Results for tellurium vacancies: outward shift of the neighbours, maximum shift of a host atom and gap between filled and empty levels

The following 7 tellurium vacancies were calculated with PBE in the unnamed code. The table gives their outward shift of the neighbours, maximum shift of a host atom and gap between filled and empty levels.

| crystal | crystal structure | defect | mean outward shift of neighbours (Å) | max. shift of a host atom (Å) | gap between filled and empty levels (eV) |
|---|---|---|---|---|---|
| Cs2MnTe2 | Ibam | Te vacancy, cell of 29 atoms | -0.2 | 0.3 | 0.8 |
| BiSbTe3 | – | Te vacancy (next to 3 Bi and 3 Sb), sheet, cell of 34 atoms | -0.1 | 0.4 | 0.6 |
| ZrTiTe2Se2 | – | Te vacancy (next to 2 Ti and 1 Zr), sheet, cell of 35 atoms | 0.4 | 0.4 | 0.0 |
| Ge2Sb2Te5 | Cm | Te vacancy (site 3 of 5), cell of 35 atoms | 0.2 | 0.5 | 0.0 |
| ZrGeTe4 | Cmc2_1 | Te vacancy (site 1 of 4), cell of 35 atoms | -0.1 | 0.7 | 0.6 |
| MgCd3HgTe5 | Imm2 | Te vacancy (site 3 of 5), cell of 29 atoms | -0.1 | 0.9 | 0.9 |
| TeSe | C2 | Te vacancy (site 2 of 2), cell of 35 atoms | 0.1 | 0.9 | 0.5 |

Crystals with a larger gap between filled and empty levels tend to have a smaller outward shift of the neighbours, though not without exception. Compare the Te vacancy in MgCd3HgTe5 and the Te vacancy in Cs2MnTe2: the gap between filled and empty levels is 0.9 eV for the Te vacancy in MgCd3HgTe5 and 0.8 eV for the Te vacancy in Cs2MnTe2, so the Te vacancy in MgCd3HgTe5 has the larger gap between filled and empty levels. Its outward shift of the neighbours is nevertheless larger, at -0.1 Å against -0.2 Å.